# Lattice parameter c, effective hole mass, mean nearest-neighbour distance and band gap for a set of crystals of space group C2

Calculations with vdW-DF-cx in SIESTA 5.4.2 give the lattice parameter c, effective hole mass, mean nearest-neighbour distance and band gap for each of the 6 crystals of space group C2 in the table.

```
crystal      c (Å)  hole mass (mₑ)  mean nearest-neighbour distance (Å)  band gap (eV)
LuScSi2O7    4.691             2.7                               1.7363           4.79
GeC2O6       4.902             2.0                               1.4396           3.87
BaCa3Pd2O6   5.252             1.9                               2.1305           0.46
TiMnIr2Br12  6.403             1.5                               2.5030           0.47
BiSbBr6      6.838             2.2                               2.8572           2.29
Cd4P6ICl     7.451             0.5                               2.4355           1.11
```

The band gap ranges from 0.46 eV for BaCa3Pd2O6 to 4.79 eV for LuScSi2O7. There is a general trend in the table. When the band gap is larger, the effective hole mass is in most cases larger as well. Compare Cd4P6ICl with BaCa3Pd2O6: the band gap is larger for Cd4P6ICl (1.11 eV) than for BaCa3Pd2O6 (0.46 eV), while the effective hole mass of Cd4P6ICl (0.5 mₑ) is smaller than that of BaCa3Pd2O6 (1.9 mₑ). This is an exception to the tendency. Averaged over the 3 crystals that contain oxygen, the band gap comes to 3.04 eV, compared with 1.29 eV for the rest.